This table collects calculated values of longitudinal speed of sound, formation energy, Poisson's ratio and bulk modulus for 10 crystals of space group Cm. The calculations used PET-OMAD-S as implemented in UPET.

| crystal | longitudinal speed of sound (km/s) | formation energy (eV/atom) | Poisson's ratio | bulk modulus (GPa) |
|---|---|---|---|---|
| Al3GaTe2S4 | 3.97 | -0.781 | 0.212 | 29 |
| Hf2Sn2TeS7 | 3.51 | -0.889 | 0.259 | 38 |
| ZnHg3Te2SeS | 3.02 | -0.230 | 0.360 | 48 |
| Ca2AsP5 | 4.99 | -0.645 | 0.308 | 51 |
| AlIn5As6 | 4.11 | -0.232 | 0.295 | 55 |
| Al3SbAs2 | 5.15 | -0.299 | 0.270 | 60 |
| Ge11C3 | 5.50 | 0.372 | 0.249 | 95 |
| TiTaNbAl9 | 6.76 | -0.381 | 0.193 | 113 |
| Sc5AlN6 | 8.52 | -1.819 | 0.302 | 166 |
| Ta5NbN3 | 5.39 | -1.083 | 0.297 | 261 |

- The bulk modulus broadly follows the longitudinal speed of sound.
- Compare Al3GaTe2S4 with ZnHg3Te2SeS. The longitudinal speed of sound is 3.97 km/s for Al3GaTe2S4 and 3.02 km/s for ZnHg3Te2SeS. The bulk modulus, however, is 29 GPa for Al3GaTe2S4 and 48 GPa for ZnHg3Te2SeS, so it is lower for Al3GaTe2S4.
- The comparison of TiTaNbAl9 and Ta5NbN3 likewise runs against the tendency. TiTaNbAl9 has a longitudinal speed of sound of 6.76 km/s, which is higher than the 5.39 km/s of Ta5NbN3. Its bulk modulus of 113 GPa is nevertheless lower than the 261 GPa of Ta5NbN3.